Crystals that contain mercury: minimum direct gap and mean nearest-neighbour distance

In VASP 6.6.1, with TPSS, the minimum direct gap and mean nearest-neighbour distance were calculated for 10 crystals that contain mercury, and the table reports the results.

| crystal | minimum direct gap (eV) | mean nearest-neighbour distance (Å) |
|---|---|---|
| HgPb4S5 (I-4m2) | 1.210 | 2.8022 |
| MgHgTeSe (R3m) | 0.373 | 2.7159 |
| Mg4ZnHgAs4 (P3m1) | 0.229 | 2.6901 |
| Cd2HgSeS2 (P3m1) | 0.157 | 2.6026 |
| Cd4HgS5 (I-4m2) | 0.835 | 2.5736 |
| Mg2HgSeS2 (P3m1) | 0.787 | 2.5208 |
| Mg3HgSe2S2 (P3m1) | 1.258 | 2.5189 |
| MgHgS2 (P-4m2) | 1.217 | 2.4992 |
| KHgF3 (cubic perovskite) | 3.101 | 2.4815 |
| Zn2HgSeS2 (P3m1) | 0.148 | 2.4177 |

Of all entries, KHgF3 shows the largest minimum direct gap and Zn2HgSeS2 the smallest, with 3.101 eV and 0.148 eV respectively. Between the minimum direct gap and the mean nearest-neighbour distance, no clear relation can be seen in these results.